Calculated Debye temperature and elastic constant C44 for crystals that contain aluminium

Calculations with MEAM in LAMMPS gave the Debye temperature and elastic constant C44 of 11 crystals that contain aluminium, which are collected in the table.

```
crystal            elastic Debye temperature (K)  C44 (GPa)
MgAl (R-3m)                               407.52      25.98
Al3Co (P-6m2)                             418.31      45.27
AlNi (R-3m)                               476.17     119.26
AlCo (CsCl type)                          618.46     139.29
AlPd8 (I4/mmm)                            278.15      66.07
AlN (zinc blende)                         695.52      98.17
AlPt (P2_13)                              331.05      58.05
AlNi (CsCl type)                          507.00     122.84
AlN (rock salt)                          1179.92     270.92
Al5CoNi4 (P4/mmm)                         526.06     118.15
AlN (wurtzite)                            712.09      69.19
```

The data show that a higher elastic constant C44 is usually found alongside a higher Debye temperature. Against the tendency, AlN (wurtzite) shows a higher Debye temperature than AlNi (CsCl type) (712.09 K against 507.00 K) together with a lower elastic constant C44 (69.19 GPa against 122.84 GPa).

Another exception is found for MgAl and AlPd8. Although MgAl has the higher Debye temperature (407.52 K, against 278.15 K for AlPd8), its elastic constant C44 of 25.98 GPa is lower than that of AlPd8, which is 66.07 GPa. Of all entries, AlN (rock salt) has the highest Debye temperature (1179.92 K) and AlPd8 the lowest (278.15 K).